The longitudinal speed of sound and basal-plane Drude plasma energy in this table belong to 9 crystals that contain titanium and result from calculations with PBEsol in the unnamed plane-wave code.

```
crystal,structure,longitudinal speed of sound (km/s),basal-plane Drude plasma energy (eV)
TiNb2,CdI2 type,5.30,4.725
Ti3C2N,P-3m1,10.37,5.422
Ti2AlCu,P3m1,6.08,3.318
TiAlCu,I4mm,6.42,3.578
TiAlWMo,P4mm,5.79,3.575
Ti3Cu2W,P4/mmm,5.09,4.441
TiH2,I4/mmm,6.84,3.115
HfTi2CN2,P-3m1,7.80,6.481
Ti2CuMo,P4/mmm,5.53,4.777
```

This set of crystals shows no clear link between longitudinal speed of sound and basal-plane Drude plasma energy.